All the values in the table below come from calculations, not measurements: r2SCAN in the unnamed code was used to work out the minimum direct gap and minimum optical phonon frequency of 15 crystals that contain nitrogen.

```json
[
  {"crystal": "Sc4InN5 (I4/m)", "minimum direct gap (eV)": 1.84, "min. optical phonon at Γ (cm⁻¹)": 171},
  {"crystal": "ScInN2 (Pmmn)", "minimum direct gap (eV)": 2.39, "min. optical phonon at Γ (cm⁻¹)": 117},
  {"crystal": "Sc2InN3 (C2/c)", "minimum direct gap (eV)": 1.91, "min. optical phonon at Γ (cm⁻¹)": 136},
  {"crystal": "GaAlN2 (R3m)", "minimum direct gap (eV)": 3.21, "min. optical phonon at Γ (cm⁻¹)": 186},
  {"crystal": "Y2Sc3InN6 (C2/m)", "minimum direct gap (eV)": 1.77, "min. optical phonon at Γ (cm⁻¹)": 120},
  {"crystal": "Y2Sc2InN5 (C2/m)", "minimum direct gap (eV)": 1.59, "min. optical phonon at Γ (cm⁻¹)": 99},
  {"crystal": "Al2PN (Pmn2_1)", "minimum direct gap (eV)": 0.67, "min. optical phonon at Γ (cm⁻¹)": 108},
  {"crystal": "YGa2N3 (Immm)", "minimum direct gap (eV)": 1.41, "min. optical phonon at Γ (cm⁻¹)": -272},
  {"crystal": "Ga2InN3 (C222)", "minimum direct gap (eV)": 1.08, "min. optical phonon at Γ (cm⁻¹)": 125},
  {"crystal": "Sc3InN4 (P4/mmm)", "minimum direct gap (eV)": 0.72, "min. optical phonon at Γ (cm⁻¹)": 126},
  {"crystal": "Si3N4 (I-43d)", "minimum direct gap (eV)": 4.92, "min. optical phonon at Γ (cm⁻¹)": 291},
  {"crystal": "MgGeAsN (P3m1)", "minimum direct gap (eV)": 1.61, "min. optical phonon at Γ (cm⁻¹)": 131},
  {"crystal": "ScIn2BN4 (P3m1)", "minimum direct gap (eV)": 0.95, "min. optical phonon at Γ (cm⁻¹)": -334},
  {"crystal": "YSc2N3 (I4/mmm)", "minimum direct gap (eV)": 0.67, "min. optical phonon at Γ (cm⁻¹)": 86},
  {"crystal": "Zr3N4 (Fd-3m)", "minimum direct gap (eV)": 1.15, "min. optical phonon at Γ (cm⁻¹)": 78}
]
```

- The minimum optical phonon frequency ranges from -334 cm⁻¹ for ScIn2BN4 up to 291 cm⁻¹ for Si3N4.
- There is a tendency here: the higher the minimum optical phonon frequency, the larger the minimum direct gap. It does not hold for every pair.
- Compare Sc3InN4 with Y2Sc2InN5. Although Sc3InN4 has the higher minimum optical phonon frequency of the two (126 cm⁻¹ and 99 cm⁻¹), its minimum direct gap of 0.72 eV is smaller than the 1.59 eV of Y2Sc2InN5.
- Comparing Al2PN with YGa2N3 gives another counter-example. Of the two, Al2PN has the higher minimum optical phonon frequency, 108 cm⁻¹ rather than -272 cm⁻¹, and yet the minimum direct gap of Al2PN, 0.67 eV, is smaller than the 1.41 eV found for YGa2N3.

A word on reading the table: phonon frequencies listed as negative are really imaginary frequencies. Whenever one appears, the structure is not stable in this form.